**Worked example: net spin moment per atom and formation energy of crystals of space group I4/mmm**

Consider the following 9 crystals of space group I4/mmm. Their net spin moment per atom and formation energy were calculated using VASP at the PBE level, and the results are given in the table. The mean atomic mass column is obtained from the formula alone, not from the computed results.

```
crystal,net moment per atom (μB),mean atomic mass (u),formation energy (eV/atom)
Cr4Ga7Co4,0.082,62.1,-0.03
Fe3Ni2,1.780,57.0,-0.04
FeNi3,1.143,58.0,-0.07
Mn3Al,0.406,47.9,-0.16
SrMnSn2,0.832,95.0,-0.18
ScCr2Si3,0.139,38.9,-0.20
SrGa8Ni4,0.000,67.7,-0.35
EuCo2As2,1.672,83.9,-0.68
K3Co2Cl7,0.472,40.3,-1.24
```

At one end of the range of formation energies stands Cr4Ga7Co4, with −0.03 eV/atom. At the other end is K3Co2Cl7, with −1.24 eV/atom. The formation energy does not follow the net spin moment per atom in any obvious way here. Splitting the table, the mean formation energy is −0.65 eV/atom for the 3 crystals that contain cobalt and −0.17 eV/atom for the remaining ones.